Band gap, ionisation energy and electron affinity of single layers

Below are 17 single layers. Their band gap, ionisation energy and electron affinity come from calculations with HSE06@PBE in GPAW 26.7.0. The relaxation of the structures was done beforehand, with r2SCAN.

```
crystal     band gap (eV)  ionisation energy (eV)  electron affinity (eV)
CdF2                 5.88                   10.34                     4.5
CdGeBr6              2.62                    7.78                     5.2
Mg2Br3Cl             4.76                    7.53                     2.8
CaI2                 5.19                    7.36                     2.2
MgI2                 4.63                    7.04                     2.4
SnPHO3               5.24                    6.88                     1.6
HgI2                 2.82                    6.82                     4.0
P                    2.66                    6.63                     4.0
In3TeSeS             2.15                    6.23                     4.1
GaN                  3.54                    6.20                     2.7
LaTe2I2              1.76                    6.08                     4.3
Ga8Te2Se5S           2.55                    6.07                     3.5
Ga3TeSeS             2.51                    6.06                     3.5
InTe                 2.07                    5.76                     3.7
HfTe2I2              1.85                    5.63                     3.8
Sb2Se3               1.28                    5.41                     4.1
InF                  2.44                    5.27                     2.8
```

In most cases, a higher ionisation energy goes with a larger band gap. There may be exceptions. An exception is CdGeBr6. Its ionisation energy is higher than that of SnPHO3, at 7.78 eV against 6.88 eV. Its band gap is smaller, though, at 2.62 eV against 5.24 eV. Of the crystals in the table, 6 contain tellurium. On average, their band gap is 2.15 eV. For the remaining ones it is 3.73 eV.